### Crystals of space group R-3m, elastic constant C33 and longitudinal speed of sound

For 9 crystals of space group R-3m, we calculated the elastic constant C33 and longitudinal speed of sound with SevenNet-l3i5, using SevenNet. The results are collected in the following table.

```
crystal     C33 (GPa)  longitudinal speed of sound (km/s)
ZrGe5N8           319                               7.490
Sc3AlCd2O8        219                               6.711
Hf4TiC5           438                               6.490
YInN2             284                               6.221
Hf5SiN8           302                               5.461
Nb2W3             326                               4.708
NiRuGe4           172                               4.260
CdPbSe2            84                               3.405
Sn2Te3Se           28                               2.290
```

In most cases, the crystal with the higher elastic constant C33 also has the higher longitudinal speed of sound. An exception: Nb2W3 has an elastic constant C33 of 326 GPa and Sc3AlCd2O8 one of 219 GPa, so the elastic constant C33 of Nb2W3 is higher. Even so, the longitudinal speed of sound of Nb2W3 (4.708 km/s) is lower than that of Sc3AlCd2O8 (6.711 km/s). Compare Hf4TiC5 with ZrGe5N8 as well: with 438 GPa against 319 GPa, Hf4TiC5 has the higher elastic constant C33, but with 6.490 km/s against 7.490 km/s, its longitudinal speed of sound is lower. Averaged over the 3 crystals that contain nitrogen, the longitudinal speed of sound is 6.391 km/s. For the remaining crystals the mean is 4.644 km/s. The highest longitudinal speed of sound in the table belongs to ZrGe5N8, with 7.490 km/s, and the lowest to Sn2Te3Se, with 2.290 km/s.